Results for crystals of space group Pm: density and volume per atom

The table below gives the density and volume per atom of 12 crystals of space group Pm, as calculated with PBEsol in GPAW. Unlike the other columns, the mean atomic mass follows from the formula and not from the calculations.

```
crystal      density (g/cm³)  mean atomic mass (u)  volume per atom (Å³)
Si3GeC2N8                3.7                 20.93                   9.3
SiC                      3.2                 20.05                  10.5
Fe4CoNi                  8.5                 56.83                  11.1
MnFe4Co3                 8.5                 56.89                  11.1
Si5SnN8                  3.9                 26.51                  11.4
TaNbP2O8                 4.9                 38.65                  13.0
Ti2TaNi2Si3              7.2                 59.79                  13.8
MgZnCd2O4                5.7                 47.31                  13.8
ZrNb2IrSi4               7.9                 72.70                  15.2
Fe2TeSeS2                6.8                 63.73                  15.6
CaHfCu7Hg3              10.7                105.43                  16.4
Ge2TeS                   5.3                 76.23                  23.8
```

The volume per atom is largest for Ge2TeS (23.8 Å³) and smallest for Si3GeC2N8 (9.3 Å³). Where the mean atomic mass is higher, the volume per atom is mostly larger too. Against this tendency, MnFe4Co3 has a higher mean atomic mass than TaNbP2O8 (56.89 u against 38.65 u) and still a smaller volume per atom (11.1 Å³ against 13.0 Å³).